For 9 crystals of the NiAs type, we calculated the lattice parameter a and density with PET-OMAD-S in UPET, and the results are collected in the table below. Only the mean atomic mass is derived from the formula, not from the calculations.

| crystal | a (Å) | mean atomic mass (u) | density (g/cm³) |
|---|---|---|---|
| NiBi | 4.1064 | 133.8 | 11.78 |
| GaSb | 4.0148 | 95.7 | 6.77 |
| SiSn | 3.8456 | 73.4 | 5.50 |
| GaAs | 3.7360 | 72.3 | 6.33 |
| LuS | 3.6012 | 103.5 | 8.93 |
| GaP | 3.5621 | 50.3 | 5.00 |
| GaN | 2.9705 | 41.9 | 7.21 |
| CrN | 2.6545 | 33.0 | 7.04 |
| BN | 2.4726 | 12.4 | 3.92 |

At 4.1064 Å, the lattice parameter a of NiBi is the largest in the table. That of BN, 2.4726 Å, is the smallest. With few exceptions, the mean atomic mass is higher where the lattice parameter a is larger. Exceptions do occur. SiSn has a larger lattice parameter a than LuS (3.8456 Å against 3.6012 Å), yet its mean atomic mass is lower (73.4 u against 103.5 u).